## How point defects in crystals that contain indium compare in distance to the site's neighbours, substitution energy and change in volume per atom

The distance to the site's neighbours, substitution energy and change in volume per atom of 8 point defects in crystals that contain indium fill the table below. None of these numbers is measured. MACE computes them all with MACE-MPA-0+D3(BJ).

| crystal | crystal structure | defect | mean distance to neighbours (Å) | substitution energy (eV) | change in volume (%) |
|---|---|---|---|---|---|
| Al3InO6 | R3 | Sn-doped, cell of 40 atoms | 2.064 | 4.950 | 3.14 |
| InSbS | C2/m | Te-doped, cell of 36 atoms | 2.877 | 0.773 | 1.82 |
| Al2GaInO6 | R3 | Mg-doped, cell of 40 atoms | 2.065 | 2.007 | 1.16 |
| InP | zinc blende | Sn-doped, cell of 32 atoms | 2.570 | 0.625 | -0.02 |
| LiInAsCl | R3m | Se-doped, cell of 28 atoms | 2.494 | 1.177 | -0.07 |
| Ga3InSb2As2 | P3m1 | Al-doped, +1.6% biaxial strain in the (0001) plane, cell of 32 atoms | 2.603 | -0.105 | -0.07 |
| InCuSe2 | I-42d | Cd-doped, cell of 32 atoms | 2.636 | 0.071 | -0.11 |
| AlGa2In3P6 | Cm | Zn-doped, cell of 36 atoms | 2.419 | 0.205 | -0.23 |

The highest substitution energy belongs to Sn-doped Al3InO6 (4.950 eV) and the lowest to Al-doped Ga3InSb2As2 (-0.105 eV). Where the change in volume per atom is larger, the substitution energy tends to be higher too. With a change in volume per atom of -0.07 %, Al-doped Ga3InSb2As2 outranks Zn-doped AlGa2In3P6 at -0.23 %. Its substitution energy, however, comes out lower: -0.105 eV for Al-doped Ga3InSb2As2 against 0.205 eV for Zn-doped AlGa2In3P6. The mean substitution energy reaches 2.387 eV in the 3 crystals that contain aluminium and 0.508 eV in the remaining crystals.